# Crystals of three elements: longitudinal speed of sound, shear modulus and volume per atom

For 14 crystals of three elements, this entry gives longitudinal speed of sound, shear modulus and volume per atom as obtained from PET-OMat-S calculations in UPET.

```
crystal   structure  longitudinal speed of sound (km/s)  shear modulus (GPa)  volume per atom (Å³)
MnFeCo6       Fm-3m                                 4.9                 76.7                 11.03
HfTa2C3       P-3m1                                 6.2                189.4                 11.61
Li6CoBi2      P-62m                                 3.0                 14.0                 19.52
Ni7IrSi4      P-3m1                                 5.9                 65.0                 11.29
VWN2           Imm2                                 7.5                210.3                  9.51
Al8Ge3C3       C2/m                                 6.1                 31.3                 16.27
LiAl2Rh     Heusler                                 6.1                 51.0                 13.70
AlCuO2         R-3m                                 7.3                 74.3                 10.20
TaVSi4       P6_222                                 7.1                124.9                 13.84
Fe3GeN         Cmcm                                 5.2                 62.3                 10.58
ErZrHf2        Pmm2                                 3.9                 56.5                 24.16
Al2CuRu      P4/mmm                                 6.3                 86.3                 13.42
Li4ZrTi3       I4mm                                 4.3                 16.6                 19.40
Ba4SeS3       Pm-3m                                 4.0                 23.3                 34.60
```

In most cases, a crystal whose shear modulus is higher has a smaller volume per atom. TaVSi4 runs against this tendency: its shear modulus of 124.9 GPa is higher than that of Fe3GeN (62.3 GPa), yet its volume per atom, 13.84 Å³, is larger than the 10.58 Å³ of Fe3GeN. A further exception is HfTa2C3: its shear modulus of 189.4 GPa is higher than the 74.3 GPa of AlCuO2, yet its volume per atom of 11.61 Å³ is larger than that of AlCuO2 (10.20 Å³). Between VWN2, at 9.51 Å³, and Ba4SeS3, at 34.60 Å³, lie all other volumes per atom of the table.